Computed volume per atom and basal-plane product of resistivity and mean free path of crystals of space group I4mm that contain carbon

For each of 12 crystals of space group I4mm that contain carbon, the volume per atom and basal-plane product of resistivity and mean free path were calculated with PBEsol in VASP and entered in the table below.

```
crystal	volume per atom (Å³)	basal-plane product of resistivity and mean free path (×10⁻¹⁶ Ω m²)
TiTa2SiC2	13.4	22.83
Ta2NbSiC2	13.8	19.47
Ta2VSiC2	13.0	18.35
HfTaNbC3	11.3	9.59
ZrHf2CN2	11.8	8.77
Ti2VC2N	9.3	8.39
Hf2VCN2	10.8	7.14
Zr2NbCN2	11.6	7.02
Hf2NbCN2	11.3	6.81
Ti2VCN2	9.2	6.31
Ti2NbCN2	9.9	6.28
Nb2VCN2	10.1	4.73
```

No crystal in the table exceeds Ta2NbSiC2 in volume per atom (13.8 Å³), and none falls below Ti2VCN2 (9.2 Å³). On the whole, the basal-plane product of resistivity and mean free path is larger where the volume per atom is larger. A departure from this is found for Hf2NbCN2 and Ti2VC2N. Although the volume per atom of Hf2NbCN2 is larger (11.3 Å³ versus 9.3 Å³), its basal-plane product of resistivity and mean free path is smaller (6.81 ×10⁻¹⁶ Ω m² versus 8.39 ×10⁻¹⁶ Ω m²). Nb2VCN2 and Ti2VCN2 likewise depart from the tendency. With 10.1 Å³ against 9.2 Å³, Nb2VCN2 has the larger volume per atom, but its basal-plane product of resistivity and mean free path (4.73 ×10⁻¹⁶ Ω m²) is smaller than that of Ti2VCN2 (6.31 ×10⁻¹⁶ Ω m²). The 3 crystals that contain silicon have a mean volume per atom of 13.4 Å³, the remainder one of 10.6 Å³. Moving down the group, the volume per atom rises at some steps and falls at others (Ti2NbCN2 9.9 Å³, Zr2NbCN2 11.6 Å³, Hf2NbCN2 11.3 Å³).